### Calculated defect formation energy, maximum shift of a host atom and outward shift of the neighbours of point defects in crystals that contain platinum

The table lists 15 point defects in crystals that contain platinum. For each, it gives the defect formation energy, maximum shift of a host atom and outward shift of the neighbours. The values were calculated with PET-MAD-S 1.6 in UPET.

| crystal | crystal structure | defect | defect formation energy (eV) | max. shift of a host atom (Å) | mean outward shift of neighbours (Å) |
|---|---|---|---|---|---|
| Ni3Pt3Sb2 | P-4m2 | Pt vacancy (next to 6 Ni, 2 Pt and 4 Sb), cell of 31 atoms | 0.5 | 0.352 | −0.1 |
| HfPtSi | Pnma | Pt-on-Si antisite, cell of 24 atoms | 0.5 | 0.242 | 0.0 |
| PdPt3Si4 | Pm | Si vacancy (site 2 of 4), cell of 31 atoms | 0.9 | 0.155 | 0.0 |
| CaPt2 | cubic Laves | Pt vacancy, cell of 23 atoms | 0.9 | 0.036 | 0.0 |
| Cu4Pt | Immm | Pt vacancy, cell of 34 atoms | 1.1 | 0.086 | −0.1 |
| Pt2Rh | CdI2 type | Pt vacancy, +1.5% biaxial strain in the (0001) plane, cell of 26 atoms | 1.2 | 0.098 | −0.1 |
| ZnPt5P | P4/mmm | Zn-on-P antisite, cell of 28 atoms | 1.2 | 0.063 | 0.1 |
| TiPd2PtSi4 | Pm | Si-on-Pd antisite (11-fold site), cell of 32 atoms | 1.3 | 0.469 | 0.0 |
| Pt2Si3 | P6_3/mmc | Pt-on-Si antisite (6-fold site), cell of 30 atoms | 1.4 | 0.134 | 0.1 |
| ZnPt3 | Cu3Au type | Pt vacancy, cell of 31 atoms | 1.5 | 0.101 | −0.1 |
| Al3Cu3AgPt5 | P2/m | Cu-on-Al antisite (next to 4 Cu and 8 Pt), cell of 24 atoms | 1.7 | 0.121 | 0.0 |
| PdPt3Si2 | Amm2 | Si-on-Pd antisite (site 1 of 2), cell of 36 atoms | 1.9 | 0.337 | 0.0 |
| PtIrSi2 | Cm | Pt vacancy (site 3 of 3), cell of 31 atoms | 2.2 | 0.301 | −0.1 |
| Pt3IrSi4 | Pm | Ir vacancy, cell of 31 atoms | 2.2 | 0.155 | −0.1 |
| Pd5PtSi2Ge | Pm | Si vacancy (next to 8 Pd and 1 Pt), cell of 26 atoms | 2.4 | 0.167 | 0.0 |

Knowing the maximum shift of a host atom did not help to predict the defect formation energy here. The two were not clearly related. The 4 crystals that contain palladium had a mean maximum shift of a host atom of 0.282 Å. The others averaged 0.154 Å. The maximum shift of a host atom ranged from 0.036 Å for the Pt vacancy in CaPt2 to 0.469 Å for the Si-on-Pd antisite in TiPd2PtSi4. The defect energies were for neutral defects, with atoms exchanged with the pure elements.